The table lists the maximum atomic spin moment and maximum atomic orbital moment of 11 crystals that contain vanadium, calculated with PBEsol+SOC in VASP. Before the property calculations, each structure was relaxed with r2SCAN. The listed mean atomic mass derives from composition alone, not from the calculations.

\begin{tabular}{lrrr}
\hline
crystal & mean atomic mass (u) & max. spin moment of an atom (μB) & max. orbital moment of an atom (μB) \\
\hline
V6AlSn (Pm-3) & 56 & 0.2 & 0.002 \\
VO2 (rutile) & 28 & 1.0 & 0.021 \\
HfVF6 (Fm-3m) & 43 & 2.6 & 0.055 \\
HfV3Co4 (Im-3m) & 71 & 1.1 & 0.046 \\
Hf3VCo4 (Im-3m) & 103 & 1.6 & 0.057 \\
VPtSi (Pnma) & 91 & 0.8 & 0.023 \\
Ti3VN4 (Pm-3m) & 31 & 0.6 & 0.014 \\
ZrTiV2O8 (P1) & 31 & 1.0 & 0.036 \\
ZrVO4 (Pc) & 34 & 1.0 & 0.034 \\
HfVO4 (P-42\_1m) & 49 & 1.0 & 0.025 \\
VAu3 (P4/mmm) & 160 & 1.6 & 0.015 \\
\hline
\end{tabular}

Of all entries, HfVF6 has the largest maximum atomic spin moment, at 2.6 μB, and V6AlSn the smallest maximum atomic spin moment, at 0.2 μB. The maximum atomic orbital moment is usually larger where the maximum atomic spin moment is larger.

VAu3 runs against this trend: its maximum atomic spin moment is larger than that of ZrTiV2O8 (1.6 μB against 1.0 μB), yet its maximum atomic orbital moment is smaller (0.015 μB against 0.036 μB). A mean maximum atomic spin moment of 1.6 μB holds for the 4 crystals that contain hafnium, compared with 0.9 μB for the remaining ones.